For 13 films that contain indium, we calculated the mean nearest-neighbour distance and ionisation energy with PBEsol, using VASP. The results are collected in the table below.

```
crystal            crystal structure                     film  mean nearest-neighbour distance (Å)  ionisation energy (eV)
InI(010)                        Cmcm                   12.5 Å                                 3.19                    4.56
InTe(101)                     I4/mcm                    5.4 Å                                 2.88                    4.68
Ga2InSb3(100)                  I-4m2                    8.9 Å                                 2.68                    4.51
In5SbAs4(100)                  I-4m2                    8.8 Å                                 2.64                    4.73
GaIn4As4P(010)                  Imm2                    8.4 Å                                 2.55                    4.89
InAgSe2(11-20)                  P3m1                    4.3 Å                                 2.52                    5.68
AlInAs2(11-20)                   R3m                    6.2 Å                                 2.51                    5.18
In2SeS(100)                   Pmn2_1                    6.0 Å                                 2.50                    5.42
ZnIn2Se4(101)                  I-42m                   15.3 Å                                 2.48                    5.75
GaIn2P3(100)                   I-4m2                    6.1 Å                                 2.45                    5.17
Al2GaInSb2P2(010)                 Cm                    4.1 Å                                 2.41                    5.35
InN(110)                           –  11 Å, In at the surface                                 2.12                    5.29
GaInO3(10-10)               P6_3/mmc                   11.5 Å                                 1.97                    6.02
```

The values of the ionisation energy span a range between Ga2InSb3(100), at 4.51 eV, and GaInO3(10-10), at 6.02 eV. Crystals with a larger mean nearest-neighbour distance tend to have a lower ionisation energy, although the trend is not strict. Compared with GaIn2P3(100), InAgSe2(11-20) has a larger mean nearest-neighbour distance (2.52 Å versus 2.45 Å) but an ionisation energy that is higher (5.68 eV versus 5.17 eV), contrary to the general tendency. ZnIn2Se4(101) and InN(110) also depart from the trend. Although ZnIn2Se4(101) has the larger mean nearest-neighbour distance of the two, 2.48 Å compared with 2.12 Å, its ionisation energy is higher, 5.75 eV against 5.29 eV.